### Calculated effective electron mass, minimum direct gap and mean nearest-neighbour distance of crystals of space group P-3m1

Here is what I got for 18 crystals of space group P-3m1. The table lists their effective electron mass, minimum direct gap and mean nearest-neighbour distance, all calculated with PBE in VASP 6.6.1.

| crystal | electron mass (mₑ) | minimum direct gap (eV) | mean nearest-neighbour distance (Å) |
|---|---|---|---|
| Rb2ZrF6 | 3.4 | 6.9 | 2.24 |
| YScAl2O6 | 0.4 | 4.1 | 1.94 |
| Y2SO2 | 0.7 | 3.4 | 2.39 |
| CsTlBr2 | 0.4 | 3.3 | 3.49 |
| ScAl2GaO6 | 0.4 | 3.2 | 1.92 |
| BaNa2S2 | 0.3 | 3.0 | 2.91 |
| La2YSc3O9 | 0.7 | 2.7 | 2.14 |
| RbAgI2 | 0.3 | 2.2 | 3.27 |
| Na3Ta2NbO9 | 0.4 | 2.2 | 2.15 |
| YScIn2O6 | 0.3 | 2.1 | 2.15 |
| BaSr2MgSn2O8 | 0.4 | 2.1 | 2.09 |
| AlGaAg2O4 | 0.4 | 2.1 | 2.02 |
| RbLi3O2 | 0.5 | 2.0 | 2.05 |
| RbAu3O2 | 1.3 | 1.9 | 2.34 |
| AlInCu2S4 | 0.3 | 1.3 | 2.24 |
| AlInCu2O4 | 0.5 | 1.2 | 1.92 |
| Ge3Te2S | 0.1 | 0.4 | 2.88 |
| Na2PtC2 | 0.1 | 0.4 | 1.98 |

I find almost equal mean nearest-neighbour distance values for YScAl2O6 and AlInCu2O4, 1.94 Å and 1.92 Å, but a clear gap in the minimum direct gap, 4.1 eV against 1.2 eV. In this set, the mean nearest-neighbour distance and the minimum direct gap don't seem to be connected in any obvious way.